## Computed density and volume per atom of crystals that contain aluminium

This table collects calculated values of density and volume per atom for 12 crystals that contain aluminium. The calculations used PET-OMAD-S+D3(BJ) as implemented in UPET. The mean atomic mass is not a result of the calculations. It follows directly from the formula.

| crystal | mean atomic mass (u) | density (g/cm³) | volume per atom (Å³) |
|---|---|---|---|
| AlGaIn4N6 (Pc) | 53 | 6.466 | 13.7 |
| AlIn2Sb3 (C222_1) | 104 | 5.468 | 31.5 |
| AlIO (Pmmn) | 57 | 5.210 | 18.1 |
| Al2GaInSb4 (Cm) | 91 | 5.158 | 29.2 |
| Sc2AlGaN4 (Cm) | 30 | 5.113 | 9.9 |
| Sc2AlN3 (C2/m) | 26 | 4.402 | 10.0 |
| AlIn3P4 (R3m) | 62 | 4.386 | 23.4 |
| Al2GaN3 (P3m1) | 28 | 4.326 | 10.6 |
| Mg2Al2Se5 (P-3m1) | 55 | 4.174 | 22.0 |
| Al4GaAs5 (Cm) | 55 | 4.130 | 22.2 |
| Al4SeS3 (P3m1) | 35 | 2.771 | 21.2 |
| AlBPN (P-6m2) | 21 | 2.498 | 13.8 |

The volume per atom ranges from 9.9 Å³ for Sc2AlGaN4 to 31.5 Å³ for AlIn2Sb3. Where the mean atomic mass is higher, the volume per atom is usually larger too. The tendency does not hold for Sc2AlGaN4 and AlBPN. Although the mean atomic mass is higher for Sc2AlGaN4, at 30 u compared with 21 u, its volume per atom of 9.9 Å³ is smaller than the 13.8 Å³ of AlBPN. Of the crystals in the table, 5 contain nitrogen. Their volume per atom averages 11.6 Å³, against 23.9 Å³ for the others.